### Computed mean nearest-neighbour distance and band gap of crystals that contain boron

For 6 crystals that contain boron we calculated the mean nearest-neighbour distance and band gap with revPBE+D3 in GPAW, and the table collects the results. Keep in mind that the mean atomic mass comes from the formula, not from the calculations.

```
crystal    structure  mean nearest-neighbour distance (Å)  band gap (eV)  mean atomic mass (u)
BAs         wurtzite                                 2.07          1.169                  42.9
AlB3P4         P-43m                                 2.06          0.960                  22.9
InBAsP           R3m                                 2.21          0.000                  57.9
Al3BP4         P-43m                                 2.17          1.099                  27.0
BP       zinc blende                                 1.96          1.250                  20.9
AlBP2          P-4m2                                 2.12          0.719                  24.9
```

The band gap spans from 0.000 eV for InBAsP up to 1.250 eV for BP. In general, a larger mean nearest-neighbour distance comes with a smaller band gap in this table, with some exceptions. Not every pair fits. For BAs the mean nearest-neighbour distance is 2.07 Å and for AlB3P4 it is 2.06 Å, so BAs is ahead there. Its band gap, however, is larger: 1.169 eV for BAs, 0.960 eV for AlB3P4.